Here we look at 8 crystals of four elements. Their maximum atomic spin moment and formation energy, given in the table, come from calculations with PBEsol carried out in VASP. Note that the column for the mean atomic mass comes from the formula alone and not from the calculations.

```
crystal      structure  mean atomic mass (u)  max. spin moment of an atom (μB)  formation energy (eV/atom)
TaAl3Co6Ni2       Pmm2                  61.1                               1.4                       -0.28
Mn2Co2SiGe       P-6m2                  54.7                               2.3                       -0.35
MnFe4SiB2       I4/mcm                  41.0                               2.0                       -0.43
Fe2CoMo3B3        Amm2                  54.5                               1.2                       -0.44
Ti3Nb2Cr3N8         Pm                  37.3                               2.1                       -1.24
Na2CeYSe4         C2/m                  73.9                               0.9                       -1.63
SrCaRu2O6       P4/nbm                  42.6                               1.1                       -1.90
MgTi4CdO8        F-43m                  32.6                               0.4                       -2.68
```

There is a general tendency for the formation energy to be higher in crystals whose maximum atomic spin moment is larger, even if not every pair follows it. A case that runs against it is Ti3Nb2Cr3N8, whose maximum atomic spin moment of 2.1 μB exceeds the 1.4 μB of TaAl3Co6Ni2, while its formation energy of -1.24 eV/atom is lower than the value for TaAl3Co6Ni2, -0.28 eV/atom. The maximum atomic spin moment ranges from 0.4 μB for MgTi4CdO8 up to 2.3 μB for Mn2Co2SiGe. It should be kept in mind that such calculations cannot tell us whether every one of these crystals can be made. Some are known only on paper.